# Summary of electron affinity, minimum direct gap and ionisation energy in films that contain nitrogen

Below are 14 films that contain nitrogen with their electron affinity, minimum direct gap and ionisation energy, all computed at the PBE level using GPAW 26.7.0. Geometries were relaxed with PBEsol before the runs reported here.

```
crystal,crystal structure,film,electron affinity (eV),minimum direct gap (eV),ionisation energy (eV)
GaNO4(100),I-4,9.1 Å,4.268,3.3,7.41
NbNO(100),I4_1md,7.8 Å,4.862,1.6,6.35
GaAlN2(010),Pmc2_1,5.4 Å,3.411,2.6,5.77
Al2GaInN4(010),–,"12 Å, Ga at the surface",4.141,1.6,5.50
GaIn2N3(11-20),P3m1,3.4 Å,4.115,1.5,5.48
ZrNF(110),half-Heusler,7.3 Å,1.974,3.3,5.21
AlGaAsN(11-20),P3m1,7.0 Å,3.918,0.9,4.87
B2PN(11-20),P3m1,8.6 Å,3.904,0.9,4.70
MgTiIn2N4(11-20),P-6m2,5.3 Å,4.219,0.4,4.45
Sc2GaN3(010),Immm,4.5 Å,2.555,1.5,3.92
ScGaN2(010),Pmc2_1,11.8 Å,2.164,1.8,3.80
Ca2IN(11-20),R-3m,5.6 Å,2.504,0.7,3.10
Sc3Al2N5(001),Immm,22.8 Å,2.580,0.5,3.10
Li3N(10-10),P6/mmm,12.5 Å,1.852,1.1,2.75
```

The largest electron affinity in the table belongs to NbNO(100) (4.862 eV), the smallest to Li3N(10-10) (1.852 eV). As the ionisation energy rises, the electron affinity mostly rises too, though not in every case. Compare GaAlN2(010) and MgTiIn2N4(11-20): GaAlN2(010) has the higher ionisation energy, 5.77 eV against 4.45 eV, yet its electron affinity of 3.411 eV is smaller than the 4.219 eV found for MgTiIn2N4(11-20). Averaged over the 3 entries that contain scandium, the electron affinity is 2.433 eV. For the rest it is 3.561 eV.